Calculations with LDA in VASP 6.6.1 yield the lattice parameter c, maximum atomic spin moment and volume per atom of the 7 crystals of space group Immm in the table. The mean atomic mass comes from the formula, not from the calculations.

\begin{tabular}{lrrrr}
\hline
crystal & c (Å) & max. spin moment of an atom (μB) & mean atomic mass (u) & volume per atom (Å³) \\
\hline
Fe2MoB4 & 12.4048 & 0.60 & 36 & 7.96 \\
Li2CuO2 & 9.0391 & 0.48 & 22 & 9.29 \\
Co3Cu2 & 12.1171 & 1.46 & 61 & 10.36 \\
HfGa6Fe6 & 8.3616 & 1.60 & 72 & 12.69 \\
ZrGa6Fe6 & 8.3718 & 1.62 & 65 & 12.77 \\
ScGa6Fe6 & 8.3763 & 1.63 & 61 & 12.77 \\
YGa6Fe6 & 8.4366 & 1.64 & 65 & 13.08 \\
\hline
\end{tabular}

No crystal in the table exceeds the maximum atomic spin moment of YGa6Fe6 (1.64 μB), and none falls below that of Li2CuO2 (0.48 μB). A larger volume per atom mostly goes with a larger maximum atomic spin moment. The tendency does not hold for Li2CuO2 and Fe2MoB4: the volume per atom of Li2CuO2 is larger (9.29 Å³ against 7.96 Å³), but its maximum atomic spin moment, 0.48 μB, is smaller than that of Fe2MoB4, 0.60 μB. The 4 crystals that contain gallium have a mean maximum atomic spin moment of 1.62 μB, the others one of 0.85 μB.